Crystals of the Cu3Au type, volume per atom and density

Calculated volume per atom and density of 8 crystals of the Cu3Au type are given below. Method: PBE. Program: VASP. The mean atomic mass is not a calculated result. It follows from the formula.

```
crystal,mean atomic mass (u),volume per atom (Å³),density (g/cm³)
Cs3Ti,112,66.15,2.80
Ti3H,36,14.34,4.19
Al3Pd,47,15.54,5.00
InB3,37,11.44,5.34
RbCu3,69,20.63,5.56
BAs3,59,16.86,5.80
Mo3Te,104,17.07,10.10
RbOs3,164,17.81,15.29
```

Mean atomic mass and volume per atom tend to rise together: where mean atomic mass is higher, volume per atom is mostly larger. The tendency does not hold for InB3 and Ti3H. Although the mean atomic mass of InB3 (37 u) is higher than that of Ti3H (36 u), its volume per atom (11.44 Å³) is smaller than that of Ti3H (14.34 Å³). Of the crystals listed, Cs3Ti has the largest volume per atom and InB3 the smallest.